**Computed values of maximum atomic spin moment, substitution energy and maximum gap near the Fermi level: point defects in crystals that contain cadmium**

The table lists maximum atomic spin moment, substitution energy and maximum gap near the Fermi level for 7 point defects in crystals that contain cadmium, calculated with r2SCAN in GPAW 26.7.0.

```
crystal   crystal structure                             defect  max. spin moment of an atom (μB)  substitution energy (eV)  max. gap near the Fermi level (eV)
CdSiAs2               I-42d         Au-doped, cell of 40 atoms                               0.1                       1.1                                0.71
Cr2CdSe4             spinel         Ti-doped, cell of 28 atoms                               3.0                      -1.0                                0.38
CdTe            zinc blende         Fe-doped, cell of 32 atoms                               3.3                       1.5                                0.59
Zn2CdS3                P3m1         Sb-doped, cell of 24 atoms                               0.2                       3.2                                1.32
CdS               rock salt         Mn-doped, cell of 32 atoms                               4.4                      -0.5                                0.29
CdBr2                     –  Au-doped, sheet, cell of 36 atoms                               0.4                       3.0                                2.16
RbCdF3     cubic perovskite         Ag-doped, cell of 35 atoms                               0.6                       3.7                                2.73
```

Across the table, the substitution energy ranges from -1.0 eV for Ti-doped Cr2CdSe4 to 3.7 eV for Ag-doped RbCdF3. Where the maximum gap near the Fermi level is larger, the substitution energy is mostly higher as well. Against the trend, Au-doped CdSiAs2, although its maximum gap near the Fermi level (0.71 eV) is larger than that of Fe-doped CdTe (0.59 eV), has a substitution energy of 1.1 eV, which is lower than the 1.5 eV of Fe-doped CdTe.

The defects are neutral. Their energies refer to atoms exchanged with the pure elements.